The table gives calculated density and mean nearest-neighbour distance for 12 crystals of three elements. The calculations were done in VASP at the r2SCAN level. Only the mean atomic mass is not a calculated result here. It follows from the formula alone.

| crystal | structure | density (g/cm³) | mean atomic mass (u) | mean nearest-neighbour distance (Å) |
|---|---|---|---|---|
| Al6AsP5 | Cm | 2.60 | 33 | 2.374 |
| Mg6GaCu | Amm2 | 2.99 | 35 | 2.943 |
| CsNaSe | half-Heusler | 3.20 | 78 | 3.410 |
| Al3B5N8 | Cm | 3.40 | 15 | 1.639 |
| Hf3GeO8 | P312 | 3.84 | 61 | 1.850 |
| SiGe2C | P-4m2 | 4.69 | 46 | 2.149 |
| Ge4SnC | Cm | 5.58 | 70 | 2.271 |
| HfSn3O8 | Immm | 7.49 | 55 | 2.065 |
| Pb8SeS7 | P2/m | 7.53 | 123 | 2.990 |
| LaWB4 | Cmmm | 8.73 | 61 | 2.065 |
| TiCu2W | P4mm | 10.69 | 90 | 2.594 |
| HfRhSi | P-62m | 11.01 | 103 | 2.562 |

The highest density we found belongs to HfRhSi, at 11.01 g/cm³. The lowest belongs to Al6AsP5, at 2.60 g/cm³. Most of the time, the crystals whose density is higher are also the ones whose mean atomic mass is higher.

HfSn3O8 and CsNaSe depart from this pattern. The density is higher for HfSn3O8 (7.49 g/cm³) than for CsNaSe (3.20 g/cm³), yet the mean atomic mass of HfSn3O8, at 55 u, is lower than the 78 u found for CsNaSe. Density is the mean atomic mass over the volume per atom. For CsNaSe the atoms are heavier than for HfSn3O8, but they also take up more room (40.685 Å³ against 12.236 Å³), and this is why CsNaSe ends up less dense.